## Volume per atom, density and band gap of crystals that contain nitrogen

For this exercise I calculated the volume per atom, density and band gap of 6 crystals that contain nitrogen with revPBE+D3, running GPAW, and collected the results in the table below.

```
crystal,volume per atom (Å³),density (g/cm³),band gap (eV)
InN (wurtzite),15.72,6.802,0.00
GaN (zinc blende),11.94,5.822,1.57
GaN (wurtzite),11.95,5.816,1.71
Cu2NF (P-4m2),11.73,5.664,0.00
GaAlN2 (Pmc2_1),11.22,4.614,2.87
AlN (wurtzite),10.53,3.233,4.19
```

The largest volume per atom in the table belongs to InN (15.72 Å³), the smallest to AlN (10.53 Å³). I see a tendency for volume per atom and density to go up together, with some exceptions. Not every pair fits. The density of GaN (wurtzite) is lower than that of GaN (zinc blende) (5.816 g/cm³ against 5.822 g/cm³), although the volume per atom of GaN (wurtzite) is larger (11.95 Å³ against 11.94 Å³). We can write the density as mean atomic mass over volume per atom. Taking u and Å³ as units, the factor 1.6605 turns this into g/cm³. I find a steady rise in the volume per atom along AlN 10.53 Å³, GaN (wurtzite) 11.95 Å³, InN 15.72 Å³, a series in which just one element moves down a group.